# Values of mean nearest-neighbour distance and surface energy for films that contain hafnium

Below are 16 films that contain hafnium. Their mean nearest-neighbour distance and surface energy come from calculations with PET-OMAD-S, run in UPET.

| crystal | crystal structure | film | mean nearest-neighbour distance (Å) | surface energy (J/m²) |
|---|---|---|---|---|
| HfTiO4(110) | I4_1/amd | 7.1 Å | 1.863 | 1.001 |
| HfWO4(100) | P2_1 | 9.8 Å | 1.991 | 1.244 |
| HfTaC2(10-10) | R-3m | 5.6 Å | 2.070 | 3.916 |
| HfTi2N3(110) | I4/mmm | 4.4 Å | 2.073 | 1.384 |
| Y2HfO5(001) | Cmcm | 10.8 Å | 2.082 | 1.382 |
| Hf2TiN3(10-10) | P-3m1 | 10.9 Å | 2.099 | 2.872 |
| HfNbCN(110) | P4/mmm | 4.5 Å | 2.133 | 1.540 |
| Zr2HfTiN2(010) | Amm2 | 15.2 Å | 2.154 | 2.095 |
| Sr2HfO4(010) | Pbam | 10.3 Å | 2.160 | 1.208 |
| ZrHf2C3(10-10) | P-3m1 | 11.3 Å | 2.208 | 3.879 |
| Hf2NbC3(001) | I4/mmm | 13.6 Å | 2.214 | 1.815 |
| ZrHfC2(100) | P4/nmm | 4.9 Å | 2.249 | 3.709 |
| HfMoSi(100) | Pnma | 3.5 Å | 2.535 | 2.801 |
| Hf2Si(101) | I4/mcm | 4.0 Å | 2.652 | 2.166 |
| Ba2HfSe4(100) | I4/mmm | 10.2 Å | 2.746 | 0.364 |
| HfSn2(0001) | P6_222 | 7.7 Å | 2.971 | 1.236 |

The surface energy does not follow the mean nearest-neighbour distance in any obvious way. Neither one rises or falls with the other across the table. Of all the crystals here, HfSn2(0001) has the largest mean nearest-neighbour distance, with 2.971 Å. The smallest mean nearest-neighbour distance is found for HfTiO4(110), with 1.863 Å. ZrHf2C3(10-10) has a mean nearest-neighbour distance of 2.208 Å and Hf2NbC3(001) one of 2.214 Å, so the two are nearly equal in this respect. Their surface energy tells a different story: 3.879 J/m² for ZrHf2C3(10-10), 1.815 J/m² for Hf2NbC3(001).